# Calculated linear thermal expansion coefficient at 300 K, Grüneisen parameter, volume per atom and bulk modulus for crystals that contain gallium

Below you will find 8 crystals that contain gallium with their linear thermal expansion coefficient at 300 K, Grüneisen parameter, volume per atom and bulk modulus, all of them computed with PBEsol in VASP.

| crystal | structure | linear thermal expansion at 300 K (×10⁻⁶/K) | Grüneisen parameter at 300 K | volume per atom (Å³) | bulk modulus (GPa) |
|---|---|---|---|---|---|
| LiGaGe | half-Heusler | 17.07 | 1.3 | 17.4 | 55.2 |
| GaInO2 | R-3m | 9.31 | 1.5 | 12.7 | 144.8 |
| GaAlN2 | Cm | 3.28 | 0.8 | 10.9 | 195.9 |
| GaPd | P2_13 | 12.96 | 2.2 | 14.5 | 157.3 |
| LiGaSi | half-Heusler | 13.93 | 1.2 | 16.6 | 64.5 |
| GaIn3As3P | R3m | 5.39 | 0.6 | 26.2 | 59.9 |
| ScGaN2 | R-3m | 9.79 | 2.1 | 10.3 | 219.1 |
| AlGa2InP4 | P-4m2 | 4.45 | 0.6 | 21.4 | 80.3 |

On the whole, the bulk modulus tends to be lower where the volume per atom is larger. Compare GaPd and GaInO2: the volume per atom is larger for GaPd (14.5 Å³, against 12.7 Å³), but the bulk modulus is higher (157.3 GPa, against 144.8 GPa). The lowest bulk modulus belongs to LiGaGe, at 55.2 GPa. The highest belongs to ScGaN2, at 219.1 GPa.